The table below holds 8 crystals of space group Fm-3m. Its columns give the elastic constant C44, density of states near the Fermi level and Debye temperature. The values come from calculations with PBEsol in VASP.

| crystal | C44 (GPa) | DOS within 0.2 eV of the Fermi level (states/eV per atom) | elastic Debye temperature (K) |
|---|---|---|---|
| Ni7Cu | 141 | 1.4 | 487.1 |
| Co7Pt | 160 | 1.2 | 468.3 |
| Cu7W | 93 | 1.0 | 342.3 |
| FeW3 | 140 | 0.6 | 357.3 |
| Ba2CoWO6 | 86 | 0.5 | 402.4 |
| Li3In | 29 | 0.4 | 282.3 |
| CsLaTa2O6 | 67 | 0.3 | 442.2 |
| BaSrNb2O6 | 72 | 0.2 | 532.9 |

The highest density of states near the Fermi level in the table is that of Ni7Cu. The lowest is that of BaSrNb2O6. A higher elastic constant C44 usually means a higher density of states near the Fermi level in this table. The link is a tendency, not an exact one. One exception is BaSrNb2O6 against Li3In. BaSrNb2O6 has the higher elastic constant C44 (72 GPa against 29 GPa). Yet its density of states near the Fermi level is lower: 0.2 states/eV per atom against 0.4 states/eV per atom. Consider the 3 crystals that contain oxygen. Their density of states near the Fermi level averages 0.3 states/eV per atom. For all other crystals, the average is 0.9 states/eV per atom. A caution applies here. The calculations say nothing about whether each crystal can be made. Some are known only on paper.